Calculated effective electron mass and band gap of crystals that contain bismuth

This table holds calculated effective electron mass and band gap for 6 crystals that contain bismuth. The method is optB88-vdW, the program VASP. Before these calculations, all structures had been relaxed with PBE. The mean atomic mass is not a calculated result but follows from the formula.

| crystal | electron mass (mₑ) | band gap (eV) | mean atomic mass (u) |
|---|---|---|---|
| NaZr2BiO6 (P4/mmm) | 0.4 | 1.8 | 51.0 |
| NbBiO5 (Cc) | 0.7 | 0.7 | 54.6 |
| RbZr2BiO6 (P4/mmm) | 0.4 | 2.0 | 57.3 |
| LiZr2BiO6 (P4/mmm) | 0.5 | 1.8 | 49.4 |
| CsZr2BiO6 (P4/mmm) | 0.4 | 1.9 | 62.0 |
| TiAlRuBiO6 (R3) | 4.0 | 1.2 | 48.1 |

The largest band gap in the table belongs to RbZr2BiO6, 2.0 eV, the smallest to NbBiO5, 0.7 eV. A larger band gap tends to go with a smaller effective electron mass. TiAlRuBiO6 and NbBiO5 run against this: TiAlRuBiO6 has the larger band gap (1.2 eV against 0.7 eV), yet its effective electron mass is larger (4.0 mₑ against 0.7 mₑ).